This table covers 7 crystals that contain aluminium. It shows effective electron mass and minimum direct gap. These were computed with optB88-vdW, using SIESTA 5.4.2. The structures used here come from an earlier relaxation with r2SCAN. Unlike the other columns, the mean atomic mass is not computed. The formula gives it.

\begin{tabular}{lrrrr}
\hline
crystal & structure & mean atomic mass (u) & electron mass (mₑ) & minimum direct gap (eV) \\
\hline
SrHfAl2O6 & R32 & 41.6 & 0.697 & 3.8 \\
SrZrAl2O6 & R32 & 32.9 & 1.438 & 3.5 \\
Sc2Al2InN5 & C2/m & 32.9 & 0.572 & 2.0 \\
SrTiAl2O6 & R32 & 28.5 & 1.459 & 1.9 \\
YScAlN3 & C2/m & 33.8 & 0.304 & 1.2 \\
GaAlAs2 & R3m & 61.6 & 0.066 & 1.0 \\
SrAl2SnO6 & R32 & 35.6 & 0.281 & 0.8 \\
\hline
\end{tabular}

- SrTiAl2O6 has the largest effective electron mass, at 1.459 mₑ. GaAlAs2 has the smallest, at 0.066 mₑ.
- Mean atomic mass and effective electron mass tend to move in opposite directions. Where the mean atomic mass is higher, the effective electron mass is usually smaller.
- SrHfAl2O6 and YScAlN3 are one exception. The mean atomic mass of SrHfAl2O6 is higher (41.6 u against 33.8 u). But its effective electron mass is larger (0.697 mₑ against 0.304 mₑ).
- Split the table in two. The 4 crystals that contain oxygen have a mean effective electron mass of 0.969 mₑ. The rest have a mean of 0.314 mₑ.

A caveat: calculations of this kind cannot tell us if every crystal here can be made. Some are known only on paper.